## The lattice parameter c and maximum zone-centre phonon frequency without LO shift of crystals of space group R3m

For this part of the work we calculated the lattice parameter c and maximum zone-centre phonon frequency without LO shift of 6 crystals of space group R3m, using PBEsol+D3 as implemented in GPAW, and the results are collected in the table below.

\begin{tabular}{lrr}
\hline
crystal & c (Å) & max. phonon at Γ, no LO shift (cm⁻¹) \\
\hline
Ga2TeSe & 24.02 & 300.2 \\
GaInSe2 & 23.83 & 274.8 \\
GaInS2 & 23.12 & 336.3 \\
LiGaS2 & 19.22 & 475.6 \\
GaBP2 & 17.68 & 729.2 \\
AlBAsN & 16.21 & 877.3 \\
\hline
\end{tabular}

In most cases, the crystals whose lattice parameter c is larger are those whose maximum zone-centre phonon frequency without LO shift is lower. Against this trend, Ga2TeSe combines a larger lattice parameter c than GaInSe2 (24.02 Å versus 23.83 Å) with a maximum zone-centre phonon frequency without LO shift that is higher (300.2 cm⁻¹ versus 274.8 cm⁻¹). The highest maximum zone-centre phonon frequency without LO shift in the table belongs to AlBAsN (877.3 cm⁻¹), and the lowest to GaInSe2 (274.8 cm⁻¹).